### Crystals of three elements: minimum direct gap and Debye temperature

Here are 6 crystals of three elements, and for each one we've got the minimum direct gap and Debye temperature, computed with PBEsol+U using the unnamed plane-wave code.

| crystal | minimum direct gap (eV) | elastic Debye temperature (K) |
|---|---|---|
| MgZnSe2 (P3m1) | 1.6 | 245 |
| ScAuO2 (R-3m) | 1.8 | 322 |
| SrCeO3 (P3m1) | 2.4 | 335 |
| SnSiO4 (F-43m) | 3.0 | 349 |
| CuScO2 (R-3m) | 3.1 | 447 |
| TiSiO4 (F-43m) | 4.5 | 454 |

The range of Debye temperature runs from 245 K for MgZnSe2 up to 454 K for TiSiO4. Every crystal sits in the same place whether you sort by minimum direct gap or by Debye temperature.